**Crystals of space group I-42m that contain selenium: calculated volume per atom and minimum optical phonon frequency**

Listed below are the volume per atom and minimum optical phonon frequency of 18 crystals of space group I-42m that contain selenium. All values were calculated at the r2SCAN level, with the unnamed code used throughout.

| crystal | volume per atom (Å³) | min. optical phonon at Γ (cm⁻¹) |
|---|---|---|
| Cu2ZnSnSe4 | 23.105 | 59.3 |
| BaNa2SiSe4 | 28.136 | 62.6 |
| CdAg2GeSe4 | 26.447 | 26.1 |
| Cu2AgSbSe4 | 24.153 | 30.4 |
| Zn2AlAgSe4 | 23.663 | 46.2 |
| HfZnCu2Se4 | 22.927 | 51.5 |
| Cu2HgSnSe4 | 24.683 | 36.0 |
| MgCu2SnSe4 | 24.015 | 57.2 |
| CdAu2GeSe4 | 26.105 | -32.2 |
| Li2CdGeSe4 | 24.526 | 56.5 |
| ZrZnCu2Se4 | 23.086 | 52.6 |
| LiAlCd2Se4 | 25.962 | 55.6 |
| ZnCu2GeSe4 | 21.770 | 62.8 |
| Cu2AgAsSe4 | 22.760 | 24.2 |
| GaCd2AgSe4 | 26.837 | 33.0 |
| Zr2HfTiSe8 | 23.798 | -30.7 |
| CdCu2GeSe4 | 23.091 | 46.8 |
| Zn2GaAgSe4 | 23.765 | 45.9 |

The largest volume per atom in the table is found for BaNa2SiSe4 (28.136 Å³), and the smallest for ZnCu2GeSe4 (21.770 Å³). For the crystals listed, the minimum optical phonon frequency does not follow the volume per atom in any evident way. Descending one group in the series CdCu2GeSe4 23.091 Å³, CdAg2GeSe4 26.447 Å³, CdAu2GeSe4 26.105 Å³, with all other elements unchanged, the volume per atom is not altered in a consistent direction. The 9 crystals that contain copper have a mean volume per atom of 23.288 Å³, while the mean for the others is 25.471 Å³. For CdAu2GeSe4 and LiAlCd2Se4, the volume per atom is nearly identical (26.105 Å³ and 25.962 Å³), but the minimum optical phonon frequency differs markedly (-32.2 cm⁻¹ and 55.6 cm⁻¹). Negative entries in the phonon frequency table denote imaginary frequencies. Their presence indicates that the structure is unstable in the form considered. Calculations of this kind do not establish that every crystal listed can be made. Some of them exist only on paper.